This table holds calculated formation energy, lattice parameter c, mean nearest-neighbour distance and density for 7 crystals of space group Pnma that contain phosphorus. The method is LDA, and the program is SIESTA 5.4.2. LDA tends to give slightly smaller volumes than measured. The densities are then slightly too high.

```json
[
  {"crystal": "NiReP", "formation energy (eV/atom)": -0.3509, "c (Å)": 6.813, "mean nearest-neighbour distance (Å)": 2.228, "density (g/cm³)": 13.128},
  {"crystal": "WP", "formation energy (eV/atom)": -0.4764, "c (Å)": 6.190, "mean nearest-neighbour distance (Å)": 2.447, "density (g/cm³)": 12.640},
  {"crystal": "MoP", "formation energy (eV/atom)": -0.6976, "c (Å)": 6.229, "mean nearest-neighbour distance (Å)": 2.439, "density (g/cm³)": 7.513},
  {"crystal": "NbP", "formation energy (eV/atom)": -0.9770, "c (Å)": 6.420, "mean nearest-neighbour distance (Å)": 2.473, "density (g/cm³)": 6.558},
  {"crystal": "LiNiP", "formation energy (eV/atom)": -0.7333, "c (Å)": 6.374, "mean nearest-neighbour distance (Å)": 2.317, "density (g/cm³)": 4.520},
  {"crystal": "LiFePO4", "formation energy (eV/atom)": -2.2656, "c (Å)": 4.637, "mean nearest-neighbour distance (Å)": 1.686, "density (g/cm³)": 3.855},
  {"crystal": "Li3PO4", "formation energy (eV/atom)": -2.6831, "c (Å)": 4.833, "mean nearest-neighbour distance (Å)": 1.677, "density (g/cm³)": 2.537}
]
```

The formation energy ranges from −2.6831 eV/atom for Li3PO4 up to −0.3509 eV/atom for NiReP. Crystals with a higher formation energy mostly have a higher density too. LiNiP and NbP go against this. LiNiP has the higher formation energy, −0.7333 eV/atom to −0.9770 eV/atom, while its density of 4.520 g/cm³ is lower than the 6.558 g/cm³ of NbP. Averaged over the 3 crystals that contain lithium, the formation energy is −1.8940 eV/atom. Over the remaining ones it is −0.6255 eV/atom.